# Results on density, Poisson's ratio, Debye temperature and elastic constant C33 for crystals that contain tellurium

The table below lists the density, Poisson's ratio, Debye temperature and elastic constant C33 of 9 crystals that contain tellurium, as calculated with PBEsol in VASP 6.6.1.

```
crystal	structure	density (g/cm³)	Poisson's ratio	elastic Debye temperature (K)	C33 (GPa)
Hg5Te2Se3	R3m	7.95	0.366	140.1	76
Hg2TeS	R3m	7.78	0.374	141.1	81
RbInTe2	I4/mcm	5.35	0.252	142.2	49
ZnHgTeS	P3m1	6.63	0.371	163.6	101
AgBiTe2	R-3m	8.44	0.344	171.5	75
Ga2Te5	I4/m	6.12	0.160	189.6	66
MgZnTe2	P-4m2	4.68	0.333	197.9	59
Li2Ag2TeSe	P4mm	6.14	0.333	200.7	64
B2TeC	I-42d	5.91	0.177	718.0	313
```

The table shows a tendency for density and Poisson's ratio to increase together, though not without exceptions. Ga2Te5 and MgZnTe2 form an exception: the higher density belongs to Ga2Te5 (6.12 g/cm³, compared with 4.68 g/cm³), whereas its Poisson's ratio (0.160) is lower than that of MgZnTe2 (0.333). Among all entries, the density is highest for AgBiTe2, with 8.44 g/cm³, and lowest for MgZnTe2, with 4.68 g/cm³.